This report covers 10 crystals of space group Pmm2 that contain nitrogen. Their volume per atom, lattice parameter c and minimum direct gap were obtained from rev-vdW-DF2 calculations carried out in VASP 6.6.1 and are given in the following table.

| crystal | volume per atom (Å³) | c (Å) | minimum direct gap (eV) |
|---|---|---|---|
| Y2GaBN4 | 13.1 | 6.4189 | 0.369 |
| GaB3P2N2 | 13.9 | 5.3621 | 0.680 |
| AlB3As2N2 | 13.6 | 5.4991 | 0.989 |
| AlB3P2N2 | 13.0 | 5.3483 | 1.296 |
| Al4B4PN7 | 12.2 | 5.1489 | 1.637 |
| Al4B4AsN7 | 12.6 | 5.1874 | 1.303 |
| AlGaB2N4 | 10.2 | 5.0732 | 2.778 |
| GaB3PN3 | 11.8 | 5.0653 | 1.618 |
| B2PN | 12.4 | 5.0482 | 1.552 |
| In3B5N8 | 11.6 | 5.5594 | 0.328 |

The values of minimum direct gap are bounded by those of AlGaB2N4 and In3B5N8, at 2.778 eV and 0.328 eV respectively. Where the lattice parameter c is larger, the minimum direct gap is usually smaller. The comparison of Al4B4PN7 with B2PN runs against this tendency. Although the lattice parameter c of Al4B4PN7 is larger, at 5.1489 Å compared with 5.0482 Å, its minimum direct gap of 1.637 eV is larger than the 1.552 eV of B2PN.